# Table of outward shift of the neighbours, maximum shift of a host atom and density of states near the Fermi level: point defects in crystals that contain selenium

Below are outward shift of the neighbours, maximum shift of a host atom and density of states near the Fermi level of 8 point defects in crystals that contain selenium, all computed with PBE+D3(BJ) in GPAW.

| crystal | crystal structure | defect | mean outward shift of neighbours (Å) | max. shift of a host atom (Å) | DOS within 0.4 eV of the Fermi level (states/eV per atom) |
|---|---|---|---|---|---|
| HfTiSe4 | P-3m1 | Ti vacancy, cell of 23 atoms | 0.0 | 0.09 | 0.40 |
| TaNbW2Se8 | P-6m2 | W vacancy, cell of 35 atoms | 0.0 | 0.06 | 0.61 |
| TiSn3Se8 | P2/m | Sn vacancy (site 1 of 2), cell of 23 atoms | 0.0 | 0.57 | 0.42 |
| VSe2 | CdI2 type | V vacancy, cell of 23 atoms | -0.1 | 0.09 | 0.65 |
| NbWSe2S2 | P3m1 | Se-on-S antisite (next to 3 Nb), cell of 24 atoms | 0.0 | 0.04 | 0.38 |
| HfSeS | P-6m2 | S vacancy, cell of 23 atoms | 0.3 | 1.36 | 0.19 |
| VMoSe2S2 | P-6m2 | Mo-on-V antisite, cell of 24 atoms | 0.0 | 0.04 | 0.33 |
| TaWMo2Se8 | Pmm2 | Se vacancy (site 1 of 4), cell of 23 atoms | 0.0 | 0.04 | 0.36 |

By and large, the crystals with the higher density of states near the Fermi level are those with the smaller outward shift of the neighbours.